**Band gaps of crystals with the zinc-blende structure that contain sulfur**

LDA calculations in FLEUR MaX-R8.1 gave the band gaps listed here for 6 crystals with the zinc-blende structure that contain sulfur. Structures come from an earlier relaxation with PBEsol. The mean atomic mass is not a calculated result but follows from the formula.

| crystal | band gap (eV) | mean atomic mass (u) |
|---|---|---|
| MgS | 3.2 | 28 |
| BeS | 2.9 | 21 |
| ZnS | 2.0 | 49 |
| CdS | 0.9 | 72 |
| SnS | 0.0 | 75 |
| HgS | 0.0 | 116 |

A larger band gap tends to go with a lower mean atomic mass. MgS and BeS are an exception. With 3.2 eV against 2.9 eV, MgS has the larger band gap, yet its mean atomic mass of 28 u is higher than the 21 u of BeS. With one element replaced by the next in its group, the band gap goes down each time: ZnS 2.0 eV, CdS 0.9 eV, HgS 0.0 eV.